## Distance to the site's neighbours and change in volume per atom of point defects in crystals that contain strontium

For 6 point defects in crystals that contain strontium, we calculated the distance to the site's neighbours and change in volume per atom with PET-OMat-S in UPET 0.3.1, and the results are collected in the table below.

| crystal | crystal structure | defect | mean distance to neighbours (Å) | change in volume (%) |
|---|---|---|---|---|
| SrSnO3 | Imma | V-doped, cell of 30 atoms | 1.9936 | -2.1 |
| SrHfO3 | I4/mcm | 25% Ta | 2.0396 | -0.9 |
| Ba2SrTi3O9 | Amm2 | Fe-doped, cell of 30 atoms | 2.0527 | -0.8 |
| SrCuP | P6_3/mmc | 12.5% Ni | 2.3177 | -0.5 |
| Sr2CaO3 | P-3m1 | 8.33% N, −2.4% biaxial strain in the (0001) plane | 2.5316 | 0.7 |
| Sr3V2O8 | R-3m | Rb-doped, cell of 52 atoms | 2.8030 | 1.1 |

Among the crystals listed, the largest distance to the site's neighbours is found for Rb-doped Sr3V2O8, at 2.8030 Å, while V-doped SrSnO3 has the smallest, at 1.9936 Å. The order of the crystals by change in volume per atom is identical to their order by distance to the site's neighbours.